# Results for films with (100) faces that contain nickel: mean nearest-neighbour distance and surface energy

Here I collect 13 films with (100) faces that contain nickel together with their mean nearest-neighbour distance and surface energy. All values come from my own SevenNet-l3i5 calculations in SevenNet 0.13.0.

```
crystal,crystal structure,film,mean nearest-neighbour distance (Å),surface energy (J/m²)
LaAlNiSb(100),Pmn2_1,8.5 Å,2.646,0.730
BaNi2AsP(100),I4mm,5.9 Å,2.432,0.812
Ni6SiSe2(100),I4mm,7.1 Å,2.331,0.987
NiPdSiGe(100),Pmn2_1,6.9 Å,2.356,1.167
TiNiSi2(100),Pmn2_1,3.8 Å,2.396,1.339
CoNi2Si6(100),I4/mmm,5.7 Å,2.312,1.346
NiRu2Si6(100),Immm,7.7 Å,2.354,1.389
Co2NiSi6(100),Immm,7.5 Å,2.309,1.473
Fe2CoNi(100),I4/mmm,3.6 Å,2.381,1.714
NiSi(100),Pnma,10.3 Å,2.295,1.911
Al4Co3Ni2Ru3(100),P2/m,12.1 Å,2.453,2.082
Ni2Ir3(100),C2/m,7.5 Å,2.568,2.536
Ni2Pt(100),Immm,6.7 Å,2.489,2.557
```

I can make out no clear relation between mean nearest-neighbour distance and surface energy in this table.